Calculated with PBE+U in VASP, the volume per atom, maximum atomic spin moment and lattice parameter c of 8 crystals of space group P4_2nm that contain fluorine are collected in the table below. The column for mean atomic mass follows from each formula and is not an output of the calculations.

| crystal | volume per atom (Å³) | max. spin moment of an atom (μB) | mean atomic mass (u) | c (Å) |
|---|---|---|---|---|
| TlCoRhF6 | 15.3 | 2.79 | 53.36 | 9.956 |
| CoNiAgF6 | 12.9 | 2.92 | 37.72 | 9.924 |
| NaCrCoF6 | 12.6 | 2.94 | 27.55 | 9.594 |
| MnCuF6 | 12.4 | 3.21 | 29.06 | 8.755 |
| NaFeRhF6 | 13.2 | 3.79 | 32.86 | 9.832 |
| AlFeAgF6 | 13.2 | 3.80 | 33.85 | 9.609 |
| LiFeCuF6 | 11.4 | 4.41 | 26.70 | 9.455 |
| NaMnPdF6 | 13.8 | 4.58 | 33.15 | 10.199 |

Volume per atom and lattice parameter c tend to rise together here, with some exceptions. Compare AlFeAgF6 with CoNiAgF6. The volume per atom of AlFeAgF6 is larger (13.2 Å³ against 12.9 Å³), yet its lattice parameter c (9.609 Å) is smaller than that of CoNiAgF6 (9.924 Å). At the top of the volume per atom range sits TlCoRhF6 with 15.3 Å³. At the bottom is LiFeCuF6 with 11.4 Å³.